Films that contain oxygen: mean nearest-neighbour distance and surface energy

The table below gives the mean nearest-neighbour distance and surface energy of 10 films that contain oxygen, which I calculated with SevenNet-0 in SevenNet.

```
crystal           crystal structure    film  mean nearest-neighbour distance (Å)  surface energy (J/m²)
Mg3Zn2O5(100)                  C2/m   8.7 Å                                2.001                   2.27
MgO(110)                  rock salt  10.4 Å                                2.068                   2.17
Mg2ZnCdO4(11-20)               R-3m   7.7 Å                                2.096                   1.54
ZrHfO4(001)                  P2_1/c   8.0 Å                                2.028                   1.29
HfTi2N2O(110)                  I4mm   8.6 Å                                2.057                   1.17
MgZnO2(11-20)                   R3m   8.2 Å                                1.941                   1.13
AlGaO3(0001)                    R-3   8.8 Å                                1.872                   0.89
ScInO3(100)                    C2/m   5.8 Å                                2.077                   0.76
LaSO(110)                      Cmce  10.9 Å                                2.228                   0.72
Ta2O5(010)                     Cmmm  19.5 Å                                1.935                   0.61
```

For these crystals, mean nearest-neighbour distance and surface energy appear unrelated. I find the largest value of mean nearest-neighbour distance for LaSO(110), 2.228 Å, and the smallest for AlGaO3(0001), 1.872 Å. MgO(110) and HfTi2N2O(110) have nearly the same mean nearest-neighbour distance (2.068 Å and 2.057 Å) but clearly different surface energy (2.17 J/m² and 1.17 J/m²).